For 8 crystals that contain selenium, the maximum zone-centre phonon frequency without LO shift and density were calculated with UPET 0.3.1 at the PET-OMat-S level and are given in the table.

```
crystal	structure	max. phonon at Γ, no LO shift (cm⁻¹)	density (g/cm³)
MgZnSeS	P3m1	333.01	3.555
HgCdSe2	R3m	168.22	6.440
Zn3TeSe2	P-3m1	158.47	6.354
TiSnSe4	Cmmm	246.02	5.176
Cd3Sn2Te4Se	R3m	132.56	6.608
Cd4Pb2Se3S3	P3m1	263.66	5.327
LiCoSeO	R3m	414.73	5.293
VBiSe4	Cmcm	374.50	4.961
```

The density is highest for Cd3Sn2Te4Se (6.608 g/cm³) and lowest for MgZnSeS (3.555 g/cm³). The maximum zone-centre phonon frequency without LO shift and the density tend to change in opposite directions: crystals with a higher maximum zone-centre phonon frequency without LO shift mostly have a lower density. The trend is broken by LiCoSeO and MgZnSeS. With 414.73 cm⁻¹, LiCoSeO has a higher maximum zone-centre phonon frequency without LO shift than MgZnSeS with 333.01 cm⁻¹, but the density of LiCoSeO (5.293 g/cm³) is higher than that of MgZnSeS (3.555 g/cm³).